**Memo on Young's modulus, bulk modulus and transverse speed of sound of crystals that contain oxygen**

This memo covers 10 crystals that contain oxygen. For each one the table gives the Young's modulus, bulk modulus and transverse speed of sound, calculated with MACE-MPA-0 in MACE.

```
crystal       structure  Young's modulus (GPa)  bulk modulus (GPa)  transverse speed of sound (km/s)
In2AsO5             P-1                  104.3                  82                             2.659
Th2SiGeO8         I-4m2                  154.3                 152                             2.932
Ni2TeO6        P4_2/mnm                  166.9                 127                             3.344
TiNbO4             P2_1                  182.1                 194                             3.575
HfTi2Pb3O9        P-3m1                  191.7                 128                             2.974
V2WMoO8              P1                  192.9                 185                             3.334
TaNbO4             Pmmm                  201.9                 230                             3.111
Sc2TaNbO8          Cmmm                  222.6                 180                             3.933
BaSr2Ti2SnO9       P3m1                  238.2                 159                             4.085
Li2TaSbO6          P4/m                  239.2                 147                             4.064
```

Crystals with a higher transverse speed of sound tend to have a higher Young's modulus as well, though not in every case. Not every crystal fits. Compared with TaNbO4, TiNbO4 has a higher transverse speed of sound (3.575 km/s versus 3.111 km/s) but a lower Young's modulus (182.1 GPa versus 201.9 GPa). A further counterexample is Ni2TeO6 compared with HfTi2Pb3O9. The transverse speed of sound of Ni2TeO6 is higher (3.344 km/s vs. 2.974 km/s), while its Young's modulus of 166.9 GPa is lower than the 191.7 GPa I computed for HfTi2Pb3O9. The Young's modulus ranges from 104.3 GPa for In2AsO5 to 239.2 GPa for Li2TaSbO6.

Some of these crystals exist only on paper, and calculations like these do not show which of them can be made.